**A table of change in volume per atom and distance to the site's neighbours for point defects in crystals that contain germanium**

We start with 20 point defects in crystals that contain germanium. Their change in volume per atom and distance to the site's neighbours were calculated with PET-OMat-S in UPET, and the table shows the results.

```
crystal     crystal structure                                           defect  change in volume (%)  mean distance to neighbours (Å)
Si11Ge                   P3m1                       As-doped, cell of 36 atoms                 0.250                            2.452
SiGe3O8                  P2/m                                          12.5% N                 1.681                            1.900
CdGeP2                  I-42d                                         6.25% Si                 0.512                            2.468
Co4Si3Ge                   R3                       Pt-doped, cell of 32 atoms                 2.054                            2.645
SiGeO4                   Cmmm                       Ga-doped, cell of 24 atoms                 3.816                            1.963
Si2Ge2SnC                P3m1  5.56% B, −2% biaxial strain in the (0001) plane                -0.607                            1.629
Si2GeN4                    Cc                       Bi-doped, cell of 28 atoms                 4.742                            2.160
GeO2                   rutile                                         12.5% Se                 2.995                            2.017
SiGe2Sn                  P3m1                       In-doped, cell of 32 atoms                -0.155                            2.615
Si5GeSn2                   Pm                       Al-doped, cell of 32 atoms                 0.381                            2.511
Ge                       Ia-3                                         6.25% Sb                 4.174                            2.727
V3Ge                    Pm-3n                                         12.5% As                -0.193                            2.653
Ti2SiGe                  Pmmm                       As-doped, cell of 32 atoms                 1.160                            2.877
Ni2Pd4Ge3                Amm2                                           25% Li                -2.274                            2.567
Si4GeSn                    Cm                       In-doped, cell of 36 atoms                 1.580                            2.640
TiGe3O8                  C2/m                                          4.17% N                 0.507                            1.959
Si5Ge6Sn                 P3m1                        B-doped, cell of 36 atoms                -2.480                            2.158
Zr5Ge3               P6_3/mcm                                           10% Ta                -1.810                            3.227
K2Ge2Pb2O7                P-3                       Cs-doped, cell of 39 atoms                 2.154                            3.096
ZrHfGe2O8                 I-4                       Sb-doped, cell of 24 atoms                 3.525                            2.012
```

The change in volume per atom is largest for Bi-doped Si2GeN4 (4.742 %) and smallest for B-doped Si5Ge6Sn (-2.480 %). The distance to the site's neighbours and the change in volume per atom seem to vary independently in this set of crystals, with no clear pattern linking them. Compare Bi-doped Si2GeN4 and B-doped Si5Ge6Sn. Their distance to the site's neighbours is very similar, 2.160 Å against 2.158 Å, while the change in volume per atom is 4.742 % for Bi-doped Si2GeN4 and -2.480 % for B-doped Si5Ge6Sn.